The following table gives cohesive energies for 14 crystals of two elements. The values were obtained from RPA@HF calculations performed with VASP. Prior to these calculations, all structures were relaxed using AFQMC. The mean atomic mass column follows from the formulas and is not an outcome of the calculations.

| crystal | structure | cohesive energy (eV/atom) | mean atomic mass (u) |
|---|---|---|---|
| CdS | rock salt | 2.5 | 72.2 |
| PbTe | zinc blende | 2.5 | 167.4 |
| ZnSe | zinc blende | 2.6 | 72.2 |
| GaSb | zinc blende | 2.7 | 95.7 |
| CdF2 | fluorite | 3.1 | 50.1 |
| Li2O | antifluorite | 3.7 | 10.0 |
| PbF2 | fluorite | 3.8 | 81.7 |
| BeSe | zinc blende | 3.9 | 44.0 |
| BAs | zinc blende | 4.3 | 42.9 |
| SnC | zinc blende | 4.3 | 65.4 |
| SrO | rock salt | 4.9 | 51.8 |
| CaO | rock salt | 5.2 | 28.0 |
| CaF2 | fluorite | 5.2 | 26.0 |
| BN | zinc blende | 6.5 | 12.4 |

Mean atomic mass and cohesive energy broadly run against each other in this set, with a higher mean atomic mass usually matched by a lower cohesive energy. The tendency does not hold for SrO and Li2O. Although SrO has a higher mean atomic mass (51.8 u, against 10.0 u for Li2O), its cohesive energy of 4.9 eV/atom is higher than the 3.7 eV/atom of Li2O.